For 11 crystals that contain lead we have calculated the band gaps with r2SCAN+rVV10, using VASP, and the results are collected in the following table. The structures used here are not relaxed with the present method but had been relaxed earlier with PBE. Unlike the other columns, the mean atomic mass is not calculated but follows from the formula alone.

| crystal | structure | band gap (eV) | mean atomic mass (u) |
|---|---|---|---|
| Si6Ge4SnPbC4 | Pm | 0.0 | 52.06 |
| MnPb | P2_13 | 0.0 | 131.07 |
| Fe2Co4SiPb | R-3m | 0.0 | 72.84 |
| Pb4Te3S | Cmmm | 0.0 | 155.46 |
| Ge3Pb | P-4m2 | 0.0 | 106.27 |
| SnPbSeS | R3m | 0.2 | 109.24 |
| Pb2SeS | R-3m | 0.7 | 131.36 |
| Ba2HfPbO6 | P4/mmm | 1.6 | 75.63 |
| PbTiO3 | cubic perovskite | 2.0 | 60.61 |
| CsPbBr3 | cubic perovskite | 2.1 | 115.96 |
| CaNb2Pb3O9 | P-3m1 | 3.2 | 66.10 |

For the crystals at hand, the band gap does not follow the mean atomic mass in any recognisable way.